Mean nearest-neighbour distance, density and band gap of crystals with the wurtzite structure

The table lists the mean nearest-neighbour distance, density and band gap of 11 crystals with the wurtzite structure, calculated with rev-vdW-DF2 in CP2K. The mean atomic mass is not a calculated result but follows from the formula.

| crystal | mean atomic mass (u) | mean nearest-neighbour distance (Å) | density (g/cm³) | band gap (eV) |
|---|---|---|---|---|
| SiC | 20.0 | 1.891 | 3.178 | 2.4 |
| WC | 97.9 | 1.976 | 13.013 | 0.0 |
| WN | 98.9 | 1.993 | 14.035 | 0.0 |
| SnC | 65.4 | 2.211 | 6.494 | 1.2 |
| LiCl | 21.2 | 2.373 | 1.707 | 5.8 |
| WP | 107.4 | 2.399 | 10.925 | 0.0 |
| SiGe | 50.4 | 2.424 | 3.790 | 0.4 |
| WAs | 129.4 | 2.564 | 12.320 | 0.0 |
| HgS | 116.3 | 2.593 | 7.189 | 0.0 |
| SiSn | 73.4 | 2.631 | 4.326 | 0.2 |
| ZnTe | 96.5 | 2.675 | 5.420 | 0.9 |

As a tendency, a higher mean atomic mass goes with a smaller band gap. For SnC and SiGe the order is different: SnC has the higher mean atomic mass (65.4 u versus 50.4 u), while its band gap (1.2 eV) is larger than that of SiGe (0.4 eV).